**Calculated minimum direct gap, electron affinity and ionisation energy of films that contain cadmium**

We consider 9 films that contain cadmium. Their minimum direct gap, electron affinity and ionisation energy, given in the table, are results of PBEsol calculations carried out in CP2K 2026.2. The geometries were not optimized anew: they had been relaxed beforehand with r2SCAN.

| crystal | crystal structure | film | minimum direct gap (eV) | electron affinity (eV) | ionisation energy (eV) |
|---|---|---|---|---|---|
| BaCdAsF(100) | P4/nmm | 8.8 Å | 0.90 | 2.6 | 3.49 |
| BaCdSbF(100) | P4/nmm | 4.6 Å | 0.67 | 2.9 | 3.53 |
| MgCdTe2(11-20) | R3m | 6.9 Å | 1.93 | 3.6 | 5.49 |
| Ga4CdBi4S(010) | R3m | 8.9 Å | 0.60 | 3.8 | 4.33 |
| CdPb4Te5(110) | I4/m | 14.2 Å | 0.84 | 3.9 | 4.53 |
| CdTe(10-10) | wurtzite | 7.9 Å | 1.40 | 3.9 | 5.31 |
| Cd2SeS(11-20) | R-3m | 3.9 Å | 1.03 | 4.3 | 5.28 |
| ZnCd2Hg3Te3S3(010) | Cm | 6.5 Å | 0.96 | 4.3 | 5.31 |
| Zn2CdO3(110) | I4/mmm | 9.0 Å | 0.85 | 4.8 | 5.01 |

- Among these crystals, MgCdTe2(11-20) has the largest minimum direct gap and Ga4CdBi4S(010) the smallest.
- A higher ionisation energy is generally accompanied by a larger minimum direct gap in this table.
- The tendency does not hold in every case. Compare Ga4CdBi4S(010) and BaCdAsF(100): the former has the higher ionisation energy (4.33 eV against 3.49 eV), but its minimum direct gap is smaller (0.60 eV against 0.90 eV).
- The 4 crystals that contain tellurium have a mean minimum direct gap of 1.28 eV, the others one of 0.81 eV.